Results for point defects in crystals that contain magnesium: maximum atomic spin moment and gap between filled and empty levels

Here I collect 13 point defects in crystals that contain magnesium together with their maximum atomic spin moment and gap between filled and empty levels. All values come from my own r2SCAN+rVV10 calculations in the unnamed code.

| crystal | crystal structure | defect | max. spin moment of an atom (μB) | gap between filled and empty levels (eV) |
|---|---|---|---|---|
| MgVO3 | Cmcm | Fe-doped, cell of 40 atoms | 3.70 | 0.00 |
| MgGa2O4 | Imma | Zn-doped, cell of 56 atoms | 0.15 | 0.00 |
| MgMnCr4Se8 | F-43m | Cd-doped, cell of 28 atoms | 4.31 | 0.00 |
| Mg3BN3 | P4/mmm | B interstitial, cell of 57 atoms | 0.06 | 0.58 |
| La2MgMnO6 | R-3 | Cu-doped, cell of 40 atoms | 2.59 | 0.00 |
| MgAl2O4 | Cmcm | Zn-doped, cell of 70 atoms | 0.29 | 0.20 |
| MgMnTeO6 | P312 | Mn interstitial, cell of 28 atoms | 2.56 | 0.00 |
| Mg2AlAgTe4 | I-42m | Ti-doped, cell of 40 atoms | 0.97 | 0.71 |
| Mg2AlAgS4 | I-42m | Fe-doped, cell of 64 atoms | 3.42 | 0.93 |
| MgNiO3 | R-3 | H interstitial, cell of 41 atoms | 0.85 | 1.02 |
| MgSe | zinc blende | Mn-doped, cell of 54 atoms | 4.45 | 2.87 |
| RbMgF3 | cubic perovskite | Rb vacancy, cell of 39 atoms | 0.05 | 0.00 |
| BaSr2MgGe2O8 | P-3m1 | N-doped, cell of 28 atoms | 0.59 | 0.00 |

At one end of the range in maximum atomic spin moment stands Mn-doped MgSe with 4.45 μB, at the other the Rb vacancy in RbMgF3 with 0.05 μB. I can make out no clear relation between maximum atomic spin moment and gap between filled and empty levels in this table. Of the crystals in the table, 3 contain manganese. Their mean maximum atomic spin moment is 3.15 μB, against 1.45 μB for the remaining ones.